Below are the change in volume per atom and distance to the site's neighbours of 11 point defects in crystals that contain silicon. All values were calculated with PBE in ABINIT 10.8.3.

<table>
<tr><th>crystal</th><th>crystal structure</th><th>defect</th><th>change in volume (%)</th><th>mean distance to neighbours (Å)</th></tr>
<tr><td>MoSiGe</td><td>Cmcm</td><td>25% W</td><td>0.14</td><td>2.681</td></tr>
<tr><td>YbScSi2</td><td>Amm2</td><td>25% Ga, +0.75% biaxial strain in the (100) plane</td><td>2.07</td><td>2.504</td></tr>
<tr><td>OsSi</td><td>R3</td><td>25% Ir, +1% biaxial strain in the (111) plane</td><td>0.86</td><td>2.421</td></tr>
<tr><td>HfSiC2</td><td>P6_3mc</td><td>25% As, +0.8% biaxial strain in the (0001) plane</td><td>11.75</td><td>2.417</td></tr>
<tr><td>CoNi2Si6</td><td>Immm</td><td>16.7% Ge</td><td>3.22</td><td>2.397</td></tr>
<tr><td>Si11Ge</td><td>P-4m2</td><td>9.09% B</td><td>−7.13</td><td>2.130</td></tr>
<tr><td>Si</td><td>Ia-3</td><td>B-doped, cell of 32 atoms</td><td>−2.99</td><td>2.066</td></tr>
<tr><td>Si2SnC3</td><td>P3m1</td><td>Al-doped, cell of 24 atoms</td><td>−3.13</td><td>1.993</td></tr>
<tr><td>SiGe3O8</td><td>C2/m</td><td>16.7% Ga</td><td>1.17</td><td>1.970</td></tr>
<tr><td>SiC</td><td>wurtzite</td><td>N-doped, +1.5% biaxial strain in the (0001) plane, cell of 36 atoms</td><td>−0.51</td><td>1.938</td></tr>
<tr><td>SiO2</td><td>C2</td><td>25% Ga</td><td>9.29</td><td>1.843</td></tr>
</table>

- For these crystals, knowing the distance to the site's neighbours says little about the change in volume per atom.
- Although HfSiC2 with 25% As and CoNi2Si6 with 16.7% Ge are close in distance to the site's neighbours (2.417 Å against 2.397 Å), their changes in volume per atom are clearly apart: 11.75 % for HfSiC2 with 25% As and 3.22 % for CoNi2Si6 with 16.7% Ge.
- The change in volume per atom ranges from −7.13 % for Si11Ge with 9.09% B to 11.75 % for HfSiC2 with 25% As.